**Table of density, mean nearest-neighbour distance and formation energy for crystals of space group I4/mmm that contain gold**

Listed below are the calculated density, mean nearest-neighbour distance and formation energy of 6 crystals of space group I4/mmm that contain gold. The calculations were done with LDA in VASP 6.6.1. No calculation is needed for the mean atomic mass, which follows from the formula.

\begin{tabular}{lrrrr}
\hline
crystal & density (g/cm³) & mean nearest-neighbour distance (Å) & mean atomic mass (u) & formation energy (eV/atom) \\
\hline
In4Au3 & 12.28 & 2.94 & 150.0 & -0.10 \\
Zr2Au & 10.47 & 2.93 & 126.5 & -0.44 \\
LiAu8 & 18.07 & 2.80 & 175.9 & -0.17 \\
Au3Pt & 20.18 & 2.81 & 196.5 & 0.03 \\
NiAuSn & 12.52 & 2.64 & 124.8 & -0.16 \\
Au4WO4 & 12.85 & 2.02 & 115.1 & -0.55 \\
\hline
\end{tabular}

Looking down the table, one sees that the mean atomic mass mostly follows the formation energy: crystals with a higher formation energy usually have a higher mean atomic mass. A comparison of In4Au3 with LiAu8 runs against this tendency: In4Au3 has a higher formation energy (-0.10 eV/atom against -0.17 eV/atom), and yet its mean atomic mass, 150.0 u, is lower than the 175.9 u of LiAu8. The highest formation energy in the table belongs to Au3Pt, with 0.03 eV/atom, and the lowest formation energy to Au4WO4, with -0.55 eV/atom.